For 9 crystals that contain nitrogen, the minimum direct gap and mean nearest-neighbour distance were calculated at the PBEsol+D3(BJ) level in Quantum ESPRESSO 7.5. The results are tabulated below.

```
crystal     structure  minimum direct gap (eV)  mean nearest-neighbour distance (Å)
Al4CN2O         I-42m                    2.386                                1.899
Al4SeCN2        I-42m                    0.346                                1.985
AlN       zinc blende                    4.185                                1.886
P3N5             Imm2                    3.108                                1.664
CsLiSnN2        P-4m2                    0.935                                2.280
SiC2N4          Pn-3m                    4.231                                1.274
AlBN2           P-6m2                    2.236                                1.652
GaAlN2          P-4m2                    2.894                                1.899
GaN       zinc blende                    1.822                                1.938
```

A larger mean nearest-neighbour distance mostly went together with a smaller minimum direct gap. Against the tendency, AlN shows a larger mean nearest-neighbour distance than AlBN2 (1.886 Å vs. 1.652 Å), while its minimum direct gap is larger (4.185 eV vs. 2.236 eV). Al4CN2O and AlN had nearly the same mean nearest-neighbour distance (1.899 Å and 1.886 Å) but clearly different minimum direct gap: 2.386 eV against 4.185 eV. The largest minimum direct gap in the table belonged to SiC2N4, at 4.231 eV, and the smallest to Al4SeCN2, at 0.346 eV.